### Comparing crystals of space group Cm that contain arsenic by band gaps

For 7 crystals of space group Cm that contain arsenic, the table gives the band gaps as calculated with r2SCAN. The calculations were run in GPAW. Unlike the other columns, the mean atomic mass needs no calculation, since it is fixed by the formula alone.

```
crystal      mean atomic mass (u)  band gap (eV)
Al4SbAs3                       57            1.3
AlBAs2                         47            0.7
Au4AsP5                       102            0.0
Al6AsP5                        33            1.9
TaNbAs4                        96            0.0
AlGa5As6                       69            1.1
Al4GaSb3As2                    69            0.9
```

As a general tendency, the band gap and the mean atomic mass move in opposite directions: crystals whose band gap is larger usually have a lower mean atomic mass. AlBAs2 and AlGa5As6 are one counterexample. The band gap of AlGa5As6 (1.1 eV) is larger than that of AlBAs2 (0.7 eV), but the mean atomic mass of AlGa5As6 (69 u) is higher than that of AlBAs2 (47 u).